For 13 crystals of three elements, the density and mean nearest-neighbour distance were calculated with HSE12 in the unnamed code, and the results are collected below. The column with the mean atomic mass comes from the formula of each crystal, not from the calculations.

```
crystal,structure,density (g/cm³),mean atomic mass (u),mean nearest-neighbour distance (Å)
In5Au6Bi,R32,11.859,164,2.81
Ca2ZnTe3,P6_322,4.885,88,3.09
Fe2PtSi,F-43m,10.815,84,2.56
VW2N3,R32,13.507,77,2.12
Cu3AsSe4,P-43m,5.598,73,2.40
Mg6Te5Se,C2/m,4.763,72,2.86
Al4RuOs,Pmc2_1,8.044,67,2.55
Al4CoPd4,Cm,7.884,66,2.48
Al5CoPd3,Imm2,6.785,57,2.49
Mg6TeSe5,C2/m,4.341,56,2.70
VMo2N3,R32,8.483,47,2.10
Ti3WO8,Immm,5.988,38,1.94
Mg2VO3,C2/m,4.322,25,2.09
```

The mean nearest-neighbour distance ranges from 1.94 Å for Ti3WO8 up to 3.09 Å for Ca2ZnTe3. The mean atomic mass and the mean nearest-neighbour distance largely go together: a higher mean atomic mass usually comes with a larger mean nearest-neighbour distance. VW2N3 and Mg6TeSe5 provide a counterexample. The mean atomic mass of VW2N3 is higher (77 u against 56 u), but the mean nearest-neighbour distance of VW2N3 is smaller (2.12 Å against 2.70 Å).